## Screening gallium-doped crystals by distance to the site's neighbours and substitution energy

Here we give the distance to the site's neighbours and substitution energy for 10 gallium-doped crystals. These are calculated values, obtained with PBEsol in VASP.

```
crystal	crystal structure	defect	mean distance to neighbours (Å)	substitution energy (eV)
HgCdSe2	P3m1	Ga-doped, cell of 36 atoms	2.4775	0.422
Pd2Pt	P-3m1	Ga-doped, cell of 27 atoms	2.7250	-1.739
CdZnS2	P-4m2	Ga-doped, cell of 32 atoms	2.3476	0.924
ZnS	P6_3mc	Ga-doped, +1.6% biaxial strain in the (0001) plane, cell of 32 atoms	2.4266	1.501
BaAl2Si2O8	P-3	Ga-doped, cell of 39 atoms	1.8208	6.141
Zn4CdSe4S	R3m	Ga-doped, cell of 30 atoms	2.5347	1.086
Sn4Pb2Te3Se3	P2/m	Ga-doped, cell of 24 atoms	3.0269	0.460
Si5Ge2Sn5	Pmm2	Ga-doped, cell of 24 atoms	2.5297	-0.145
Al2SiO5	Pnnm	Ga-doped, cell of 32 atoms	2.0000	3.054
Al4As3P	R3m	Ga-doped, +3% biaxial strain in the (0001) plane, cell of 32 atoms	2.4643	0.366
```

Crystals with a higher substitution energy tend to have a smaller distance to the site's neighbours, though not without exceptions. Ga-doped Zn4CdSe4S goes against the trend when set beside Ga-doped Al4As3P. Its substitution energy is higher, 1.086 eV against 0.366 eV, while its distance to the site's neighbours is larger, 2.5347 Å against 2.4643 Å.

Ga-doped Sn4Pb2Te3Se3 has the largest distance to the site's neighbours in the set, at 3.0269 Å, while the smallest distance to the site's neighbours belongs to Ga-doped BaAl2Si2O8, at 1.8208 Å. Among the crystals that contain aluminium, 3 in number, the mean distance to the site's neighbours is 2.0950 Å, against 2.5811 Å among the others. The defect energies are given for neutral defects, with atoms exchanged with the pure elements.